Calculated density and volume per atom of crystals that contain nickel

The table lists the density and volume per atom of 15 crystals that contain nickel. The values were calculated with PBE in GPAW.

```json
[
  {"crystal": "SrZrNi2Sb2 (R3m)", "density (g/cm³)": 6.6, "volume per atom (Å³)": 22.5},
  {"crystal": "CoNiSn4 (P4/nmm)", "density (g/cm³)": 8.1, "volume per atom (Å³)": 20.2},
  {"crystal": "NiPdTeS (P3m1)", "density (g/cm³)": 7.6, "volume per atom (Å³)": 17.8},
  {"crystal": "TiNiSn (half-Heusler)", "density (g/cm³)": 7.1, "volume per atom (Å³)": 17.5},
  {"crystal": "Ni3IrSn4 (R3m)", "density (g/cm³)": 10.0, "volume per atom (Å³)": 17.5},
  {"crystal": "NiCuAgSn (Pmn2_1)", "density (g/cm³)": 9.4, "volume per atom (Å³)": 15.5},
  {"crystal": "ZnAl2Ni (P2_1/m)", "density (g/cm³)": 5.2, "volume per atom (Å³)": 14.3},
  {"crystal": "Al2Ni (P-3m1)", "density (g/cm³)": 4.5, "volume per atom (Å³)": 13.9},
  {"crystal": "NiPdSi2 (P2_1/m)", "density (g/cm³)": 6.7, "volume per atom (Å³)": 13.7},
  {"crystal": "CoNiPt2Si4 (Pm)", "density (g/cm³)": 9.4, "volume per atom (Å³)": 13.7},
  {"crystal": "CoNi3Si8 (Cmmm)", "density (g/cm³)": 4.8, "volume per atom (Å³)": 13.2},
  {"crystal": "Co3NiSi8 (C2/m)", "density (g/cm³)": 4.9, "volume per atom (Å³)": 13.0},
  {"crystal": "Ni3Pd (Fm-3m)", "density (g/cm³)": 9.6, "volume per atom (Å³)": 12.2},
  {"crystal": "MnFe4Ni2 (R-3m)", "density (g/cm³)": 8.1, "volume per atom (Å³)": 11.6},
  {"crystal": "NiAs2O6 (P-31m)", "density (g/cm³)": 5.5, "volume per atom (Å³)": 10.2}
]
```

Among these crystals, the density is highest for Ni3IrSn4 and lowest for Al2Ni. The values are 10.0 g/cm³ and 4.5 g/cm³. In this table, the volume per atom and the density show no clear relation. To obtain the density, divide the mean atomic mass by the volume per atom. For mass in u and volume in Å³, a factor of 1.6605 converts the result to g/cm³. The mean density is 8.7 g/cm³ for the 4 crystals that contain tin. It is 6.6 g/cm³ for the rest. With a volume per atom of 17.8 Å³, NiPdTeS is close to Ni3IrSn4 at 17.5 Å³. Yet the density of NiPdTeS is 7.6 g/cm³, against 10.0 g/cm³ for Ni3IrSn4. Volumes calculated with PBE are usually slightly larger than measured, so the densities come out slightly too low.